## The distance to the site's neighbours, density of states near the Fermi level and change in volume per atom of point defects in crystals that contain nitrogen

Calculations with r2SCAN in the unnamed code yield the distance to the site's neighbours, density of states near the Fermi level and change in volume per atom for 11 point defects in crystals that contain nitrogen. These values make up the table.

```
crystal,crystal structure,defect,mean distance to neighbours (Å),DOS within 0.4 eV of the Fermi level (states/eV per atom),change in volume (%)
HfTi2N3,P2/m,8.33% C,2.188,0.4,0.589
Ti2BrN,P-6m2,"O-doped, −1% biaxial strain in the (0001) plane, cell of 36 atoms",2.212,0.5,0.069
MoN,P6_3/mmc,"Hf-doped, cell of 72 atoms",2.236,0.4,0.456
ZrN,Immm,"12.5% Hf, +3% biaxial strain in the (110) plane",2.279,0.3,-0.146
HfN,rock salt,12.5% Zr,2.295,0.3,0.488
Zr2Hf4C3N3,Cm,8.33% B,2.317,0.2,0.478
HfTi4N5,R-3m,5% S,2.381,0.4,2.649
WN,WC type,25% La,2.447,0.3,18.635
ZrHf5TiN7,R3m,6.67% Bi,2.461,0.3,2.487
Ga2AsN,R3m,"Sb-doped, cell of 28 atoms",2.504,0.1,2.195
Zr2CN,R-3m,"Cl-doped, cell of 32 atoms",2.540,0.3,2.257
```

The distance to the site's neighbours broadly follows the change in volume per atom. One exception is HfTi2N3 with 8.33% C. Its change in volume per atom of 0.589 % exceeds the −0.146 % of ZrN with 12.5% Hf, but its distance to the site's neighbours (2.188 Å) is smaller than that of ZrN with 12.5% Hf (2.279 Å). The tendency also fails for HfTi4N5 with 5% S and Sb-doped Ga2AsN. The change in volume per atom is larger for HfTi4N5 with 5% S (2.649 %) than for Sb-doped Ga2AsN (2.195 %). The distance to the site's neighbours, by contrast, is smaller for HfTi4N5 with 5% S (2.381 Å) than for Sb-doped Ga2AsN (2.504 Å). The change in volume per atom is largest for WN with 25% La (18.635 %). It is smallest for ZrN with 12.5% Hf (−0.146 %).